## Results for volume per atom, minimum direct gap and formation energy of crystals that contain germanium

The table lists the volume per atom, minimum direct gap and formation energy of 9 crystals that contain germanium, as calculated with WC in Quantum ESPRESSO.

| crystal | volume per atom (Å³) | minimum direct gap (eV) | formation energy (eV/atom) |
|---|---|---|---|
| TiGeO3 (cubic perovskite) | 11.35 | 2.08 | -2.0721 |
| TiGeN2O (Cc) | 15.47 | 2.70 | -1.2198 |
| K2GePbO4 (C2) | 17.49 | 2.98 | -1.5791 |
| K2BaGeO4 (I-4) | 20.06 | 3.01 | -1.9915 |
| Si5Ge (P3m1) | 20.54 | 1.37 | 0.0045 |
| Si3Ge (P3m1) | 20.66 | 0.81 | 0.0159 |
| SiGe (wurtzite) | 21.24 | 0.38 | 0.0284 |
| SiGe (P3m1) | 21.27 | 0.44 | 0.0207 |
| SiGe (P-6m2) | 21.30 | 0.45 | 0.0247 |

A tendency is seen for the formation energy to rise with the volume per atom: a larger volume per atom mostly goes with a higher formation energy. One exception is given by K2BaGeO4, whose volume per atom (20.06 Å³) is larger than that of TiGeN2O (15.47 Å³) while its formation energy (-1.9915 eV/atom) is lower than that of TiGeN2O (-1.2198 eV/atom). Averaged over the 4 crystals that contain oxygen, the volume per atom is 16.09 Å³, while the remaining crystals average 21.00 Å³. The volume per atom ranges from 11.35 Å³ for TiGeO3 to 21.30 Å³ for SiGe (P-6m2).